## Distance to the site's neighbours, density of states near the Fermi level and change in volume per atom of point defects in crystals that contain boron

This table summarizes calculated values of distance to the site's neighbours, density of states near the Fermi level and change in volume per atom for 10 point defects in crystals that contain boron. Each value comes from r2SCAN, as implemented in VASP.

| crystal | crystal structure | defect | mean distance to neighbours (Å) | DOS within 0.4 eV of the Fermi level (states/eV per atom) | change in volume (%) |
|---|---|---|---|---|---|
| Ni2B | I4/mcm | 12.5% Ga | 2.2879 | 0.7 | 5.250 |
| Re7B3 | P6_3mc | 7.14% W | 2.2892 | 0.5 | 0.397 |
| Mo5B6 | Cmmm | 10% V | 2.3178 | 0.4 | -1.146 |
| ThRu2B2 | Fddd | 12.5% Fe | 2.0175 | 0.3 | -1.831 |
| Sc2BC2 | I4/mmm | Zr-doped, cell of 25 atoms | 2.3356 | 0.3 | 0.013 |
| Nb3B2 | P4/mbm | Ta-doped, cell of 30 atoms | 2.4633 | 0.3 | -0.037 |
| ReB2 | P6_3/mmc | W-doped, cell of 24 atoms | 2.2665 | 0.2 | 0.523 |
| Hf4BC3 | Pm-3m | F-doped, cell of 32 atoms | 2.4229 | 0.2 | -0.041 |
| InB3P4 | P-4m2 | 6.25% Se | 2.1855 | 0.1 | 1.259 |
| AlB2 | P6/mmm | Cu-doped, cell of 24 atoms | 2.3836 | 0.1 | -0.255 |

For these crystals, the change in volume per atom and the density of states near the Fermi level appear to vary independently of one another.